Band gap, electron affinity and ionisation energy in films with (010) faces

The table lists band gap, electron affinity and ionisation energy for 11 films with (010) faces. All values were calculated with HSE06@PBE in GPAW. The crystal structures were relaxed beforehand with r2SCAN.

```
crystal	crystal structure	film	band gap (eV)	electron affinity (eV)	ionisation energy (eV)
NaMoO3F(010)	P2_1/m	3.7 Å	5.7	3.5	9.2
Cd3Se2S(010)	Cmc2_1	3.7 Å	2.7	3.6	6.3
InAgS2(010)	Pna2_1	12.3 Å	2.1	4.5	6.6
SnSiO4(010)	Cmmm	9.7 Å	3.2	5.1	8.3
AlGa4As5(010)	Cm	6.0 Å	0.9	4.6	5.5
Na3BiO4(010)	P2/c	13.4 Å	2.5	3.6	6.1
Sr3As4(010)	Fdd2	8.9 Å	1.2	2.4	3.6
InAlN2(010)	Cm	5.0 Å	1.8	4.2	6.0
AlGa3P2N2(010)	Cm	5.3 Å	1.9	4.1	6.1
CaF2(010)	Pmc2_1	4.2 Å	8.4	2.0	10.4
Ga2InAs3(010)	Cmc2_1	3.5 Å	2.3	3.3	5.6
```

Crystals with a higher ionisation energy mostly have a larger band gap as well. InAgS2(010) and Na3BiO4(010) go against this. InAgS2(010) has the higher ionisation energy (6.6 eV against 6.1 eV), yet its band gap is smaller: 2.1 eV against 2.5 eV. Of the crystals listed, 3 contain arsenic. For them the ionisation energy averages 4.9 eV. The remaining crystals average 7.4 eV. CaF2(010) has the highest ionisation energy in the table, 10.4 eV. Sr3As4(010) has the lowest, 3.6 eV.